### Substitution energy, change in volume per atom and distance to the site's neighbours of point defects in crystals that contain nitrogen

Here we look at 12 point defects in crystals that contain nitrogen. Their substitution energy, change in volume per atom and distance to the site's neighbours were calculated in SevenNet with SevenNet-0+D3(BJ), and the table below shows the results.

| crystal | crystal structure | defect | substitution energy (eV) | change in volume (%) | mean distance to neighbours (Å) |
|---|---|---|---|---|---|
| Hf3N4 | I-43d | La-doped, cell of 28 atoms | 2.92 | 4.1 | 2.47 |
| AlN | P6_3/mmc | C-doped, cell of 48 atoms | 3.57 | 0.3 | 1.97 |
| Sc2AlN3 | P-3m1 | C-doped, cell of 24 atoms | 3.28 | 1.0 | 2.19 |
| Al5GaN6 | P31m | Si-doped, cell of 36 atoms | 7.46 | 5.1 | 2.29 |
| Si5GeN8 | Pm | O-doped, cell of 42 atoms | −1.57 | 0.1 | 1.81 |
| Si3N4 | P6_3/m | O-doped, cell of 28 atoms | −1.19 | 0.4 | 1.81 |
| Sc4AlN5 | R-3m | C-doped, cell of 40 atoms | 3.84 | 0.6 | 2.23 |
| GaAl3N4 | Pm | C-doped, cell of 32 atoms | 3.89 | 1.0 | 1.93 |
| GaAlN2 | P3m1 | P-doped, cell of 36 atoms | 4.44 | 4.1 | 2.24 |
| Sc2GaN3 | P-3m1 | Al-doped, cell of 24 atoms | −2.10 | −0.8 | 2.12 |
| Si2GeN4 | Pm | C-doped, cell of 28 atoms | 3.12 | 1.1 | 1.78 |
| GaN | wurtzite | Si-doped, cell of 36 atoms | 6.71 | 4.5 | 2.30 |

There is a general tendency in the table for the substitution energy to increase as the change in volume per atom increases. You can see an exception in La-doped Hf3N4 and C-doped Sc4AlN5: La-doped Hf3N4 has the larger change in volume per atom of the two, 4.1 % compared with 0.6 %, and still its substitution energy (2.92 eV) is lower than that of C-doped Sc4AlN5 (3.84 eV). Another counterexample is found in C-doped Si2GeN4 and C-doped AlN, since C-doped Si2GeN4 has the larger change in volume per atom of the two (1.1 %, compared with 0.3 % for C-doped AlN) and yet its substitution energy, 3.12 eV, is lower than the 3.57 eV of C-doped AlN. The 3 crystals that contain silicon have a mean substitution energy of 0.12 eV, while the others average 3.78 eV.

All defects here are neutral, and their energies refer to atoms exchanged with the pure elements.